### The elastic constant C33, elastic constant C12 and minimum optical phonon frequency of crystals of space group I4/mmm from calculation

For 10 crystals of space group I4/mmm, the table gives the elastic constant C33, elastic constant C12 and minimum optical phonon frequency as calculated with PET-OMAD-S in UPET.

| crystal | C33 (GPa) | C12 (GPa) | min. optical phonon at Γ (cm⁻¹) |
|---|---|---|---|
| Ba3Mo2O7 | 213.8 | 92.3 | 74.26 |
| SnPb2SeS2 | 136.4 | 61.0 | 29.92 |
| KCu2BN2 | 200.7 | 127.5 | −107.44 |
| BaLi2Ga2 | 49.0 | 4.0 | 69.90 |
| Ba2CaN2 | 85.8 | 20.2 | −104.75 |
| Sc4AlN5 | 402.9 | 65.9 | 82.60 |
| Zr4P4C | 103.2 | 77.7 | 28.43 |
| Ca2HgH6 | 70.6 | 14.0 | −396.63 |
| BaHg2As2 | 85.5 | 35.2 | 46.59 |
| YSc2GaN4 | 388.0 | 79.0 | −144.75 |

In general, the elastic constant C33 is higher for crystals whose elastic constant C12 is higher. KCu2BN2 runs against this tendency: its elastic constant C12 is higher than that of Sc4AlN5 (127.5 GPa vs. 65.9 GPa), but its elastic constant C33 is lower (200.7 GPa vs. 402.9 GPa). A negative entry corresponds to an imaginary phonon frequency, and hence to a structure that is not stable in this form. Not all of these crystals are necessarily accessible in practice. Some exist only on paper, and the calculations do not settle this.